Included here are 15 crystals of two elements, each with its volume per atom and density. The calculations were carried out in VASP at the PBE level.

\begin{tabular}{lrrr}
\hline
crystal & structure & volume per atom (Å³) & density (g/cm³) \\
\hline
K3H & P6\_3/mmc & 48.40 & 1.0 \\
Li2O & P6\_3/mmc & 12.54 & 1.3 \\
Be4S & Pm-3m & 13.04 & 1.7 \\
MgC & P6\_3/mmc & 12.32 & 2.4 \\
NaB5 & Immm & 8.61 & 2.5 \\
Na4Os & P-43m & 33.40 & 2.8 \\
Ca4Au & I-43m & 36.65 & 3.2 \\
SiO & P4/mmm & 11.14 & 3.3 \\
Al2Ni & C2/m & 13.93 & 4.5 \\
LaSc & CsCl type & 30.51 & 5.0 \\
AsTe2 & P4mm & 32.62 & 5.6 \\
Sn3Te & Im-3m & 30.61 & 6.6 \\
In2C & C2/m & 18.33 & 7.3 \\
Hf2H & P6\_3/mmc & 16.39 & 12.1 \\
W3Bi & Cu3Au type & 18.12 & 17.4 \\
\hline
\end{tabular}

There is no discernible trend connecting volume per atom with density in this set. Mean atomic mass and volume per atom fix the density between them: the first divided by the second, in u and Å³, then multiplied by 1.6605 for g/cm³. At 48.40 Å³, the volume per atom of K3H is the largest in the table, whereas that of NaB5, at 8.61 Å³, is the smallest.